### Maximum zone-centre phonon frequency without LO shift, mean nearest-neighbour distance and minimum optical phonon frequency, crystals that contain thallium

Calculated maximum zone-centre phonon frequency without LO shift, mean nearest-neighbour distance and minimum optical phonon frequency of 6 crystals that contain thallium. Method SevenNet-l3i5+D3(BJ), program SevenNet 0.13.0.

```
crystal	structure	max. phonon at Γ, no LO shift (cm⁻¹)	mean nearest-neighbour distance (Å)	min. optical phonon at Γ (cm⁻¹)
ZnAlTlO4	R3m	632.4	1.972	75.87
ZnGaTlO4	R3m	580.1	2.017	69.66
ScZnTlO4	R3m	581.7	2.065	65.44
ZnInTlO4	R3m	550.3	2.099	58.79
TlCu2BSe4	I-4	511.9	2.247	44.00
RbTlO	P4/nmm	502.1	2.375	26.43
```

ZnAlTlO4 tops the table in minimum optical phonon frequency with 75.87 cm⁻¹, and RbTlO comes last with 26.43 cm⁻¹. Without exception, the order by minimum optical phonon frequency runs opposite to the order by mean nearest-neighbour distance. ZnAlTlO4 75.87 cm⁻¹, ZnGaTlO4 69.66 cm⁻¹, ZnInTlO4 58.79 cm⁻¹: only one element changes, down a group, and minimum optical phonon frequency decreases each time.